Calculated ionisation energy, electron affinity and band gap for single layers

For 6 single layers, the table gives the ionisation energy, electron affinity and band gap as calculated with HSE12s in VASP 6.6.1. The structures were relaxed beforehand with HSE06+D3, a different method.

| crystal | ionisation energy (eV) | electron affinity (eV) | band gap (eV) |
|---|---|---|---|
| Mg2Al2Se5 | 5.5 | 3.1 | 2.39 |
| Ga2Se5 | 6.0 | 3.7 | 2.30 |
| As2Te2S | 5.2 | 3.8 | 1.37 |
| SbSe2 | 5.5 | 3.9 | 1.66 |
| SiS2 | 7.1 | 4.8 | 2.29 |
| SnS2 | 7.5 | 5.0 | 2.52 |

SnS2 has the highest ionisation energy in the table, 7.5 eV, and As2Te2S the lowest ionisation energy, 5.2 eV. A higher ionisation energy tends to go with a larger band gap.

SiS2 goes against this: its ionisation energy is higher than that of Mg2Al2Se5 (7.1 eV against 5.5 eV), yet its band gap is smaller (2.29 eV against 2.39 eV). The 3 crystals that contain sulfur have a mean ionisation energy of 6.6 eV, the others one of 5.7 eV.